We calculated the outward shift of the neighbours and maximum gap near the Fermi level of 10 point defects in crystals that contain indium with PBE, using VASP 6.6.1. The results are summarized in the table.

```
crystal      crystal structure                                                                                        defect  mean outward shift of neighbours (Å)  max. gap near the Fermi level (eV)
Zn2Al3InO8                  Cm                                                    Al vacancy (site 1 of 3), cell of 27 atoms                                 0.187                               1.925
Ga3InN4                   Amm2  N vacancy (next to 3 Ga and 1 In), −0.5% biaxial strain in the (010) plane, cell of 31 atoms                                -0.013                               1.575
AlInO3                     R3c                                                                   O vacancy, cell of 39 atoms                                -0.023                               1.573
Al3Ga2InP6                P31m                                                                  Al vacancy, cell of 35 atoms                                -0.047                               1.342
AlIn5P6                  P-4m2                                             Al-on-In antisite (site 3 of 3), cell of 24 atoms                                -0.151                               0.865
Ga5InN6                   P3m1                                                     N vacancy (site 2 of 6), cell of 35 atoms                                -0.032                               0.836
ScAl2InN4                  R3m                                           N vacancy (next to 3 Al and 3 Sc), cell of 31 atoms                                 0.052                               0.813
Al2Ga3In3N8               P3m1                                             In-on-Ga antisite (site 2 of 3), cell of 48 atoms                                 0.158                               0.470
AlIn2N3                   P3m1                                             In-on-Al antisite (site 1 of 2), cell of 36 atoms                                 0.221                               0.260
In4Sb3As                 P-43m                                                                  As vacancy, cell of 31 atoms                                -0.114                               0.215
```

The outward shift of the neighbours is largest for the In-on-Al antisite in AlIn2N3 and smallest for the Al-on-In antisite in AlIn5P6, with values of 0.221 Å and -0.151 Å. In this table, the maximum gap near the Fermi level and the outward shift of the neighbours show no clear relation to each other. The mean outward shift of the neighbours is 0.057 Å among the 7 crystals that contain aluminium and -0.053 Å among those that do not.